Fermi velocities of crystals that contain selenium

Here you find calculated Fermi velocities for 10 crystals that contain selenium. The method is LDA (VWN), and the program is FLEUR. Before these calculations, the structures were relaxed with a different method, PBE+D3(BJ). No calculation is needed for the mean atomic mass. The formula gives it.

| crystal | mean Fermi velocity (×10⁵ m/s) | mean atomic mass (u) |
|---|---|---|
| ZrSeS (R3m) | 1.85 | 67.4 |
| TiSeS (R3m) | 2.09 | 53.0 |
| ZrTeSe (R3m) | 2.23 | 99.3 |
| RuSe2 (CdI2 type) | 2.88 | 86.3 |
| GeSe2 (CdI2 type) | 3.50 | 76.9 |
| PtSeS (P3m1) | 4.13 | 102.0 |
| HfTeSe (P3m1) | 4.24 | 128.4 |
| PdTeSe (P3m1) | 6.30 | 104.3 |
| InSe (rock salt) | 8.63 | 96.9 |
| AuSbSe2 (P4mm) | 9.35 | 119.2 |

The Fermi velocity is highest for AuSbSe2 (9.35 ×10⁵ m/s) and lowest for ZrSeS (1.85 ×10⁵ m/s). Compare the Fermi velocity and mean atomic mass columns. Mostly, where the Fermi velocity is higher, the mean atomic mass is higher too. The trend is not strict. For GeSe2 the Fermi velocity is 3.50 ×10⁵ m/s, for ZrTeSe it is 2.23 ×10⁵ m/s. So GeSe2 has the higher Fermi velocity. But the mean atomic mass of GeSe2 (76.9 u) is lower than that of ZrTeSe (99.3 u). Of the crystals listed, 3 contain sulfur. Their Fermi velocity averages 2.69 ×10⁵ m/s, against 5.30 ×10⁵ m/s for the others.